The table below lists distance to the site's neighbours and density of states near the Fermi level for 7 point defects in crystals that contain carbon, all calculated with PBE in VASP 6.6.1.

| crystal | crystal structure | defect | mean distance to neighbours (Å) | DOS within 0.4 eV of the Fermi level (states/eV per atom) |
|---|---|---|---|---|
| W2C | P-31m | N-doped, cell of 27 atoms | 2.14 | 0.574 |
| TaSiC2 | P-4m2 | N-doped, cell of 32 atoms | 2.00 | 0.475 |
| Zr2SnC | P6_3/mmc | B-doped, cell of 32 atoms | 2.36 | 0.383 |
| TiTaNbC3 | P3m1 | Hf-doped, cell of 24 atoms | 2.26 | 0.329 |
| TiTa2C3 | C2/m | Ge-doped, −0.75% biaxial strain in the (11-20) plane, cell of 24 atoms | 2.43 | 0.306 |
| ZrTa2C3 | Pmmn | 8.33% N | 2.30 | 0.293 |
| Si3C | P3m1 | 25% P | 2.39 | 0.174 |

- In most cases, a crystal whose density of states near the Fermi level is higher has a smaller distance to the site's neighbours.
- N-doped W2C runs against this tendency: its density of states near the Fermi level of 0.574 states/eV per atom is higher than that of N-doped TaSiC2 (0.475 states/eV per atom), yet its distance to the site's neighbours, 2.14 Å, is larger than the 2.00 Å of N-doped TaSiC2.
- The density of states near the Fermi level ranges from 0.174 states/eV per atom for Si3C with 25% P to 0.574 states/eV per atom for N-doped W2C.